# Lattice parameters a across crystals of the CsCl type

This section reports the lattice parameters a of 9 crystals of the CsCl type. The values were computed at the PBEsol+D3(BJ) level using VASP 6.6.1. Unlike the other columns, the mean atomic mass comes from the formula alone.

| crystal | a (Å) | mean atomic mass (u) |
|---|---|---|
| BaZn | 3.9279 | 101.4 |
| PbTe | 3.8392 | 167.4 |
| BiS | 3.4889 | 120.5 |
| AlRu | 2.9489 | 64.0 |
| TiNi | 2.9343 | 53.3 |
| TiCo | 2.8988 | 53.4 |
| ClO | 2.8443 | 25.7 |
| MgB | 2.8361 | 17.6 |
| TaN | 2.7019 | 97.5 |

A higher mean atomic mass usually goes together with a larger lattice parameter a in this table. TaN and TiNi run against this tendency. TaN has the higher mean atomic mass (97.5 u against 53.3 u), yet its lattice parameter a is smaller (2.7019 Å against 2.9343 Å). The lattice parameter a ranges from 2.7019 Å for TaN to 3.9279 Å for BaZn.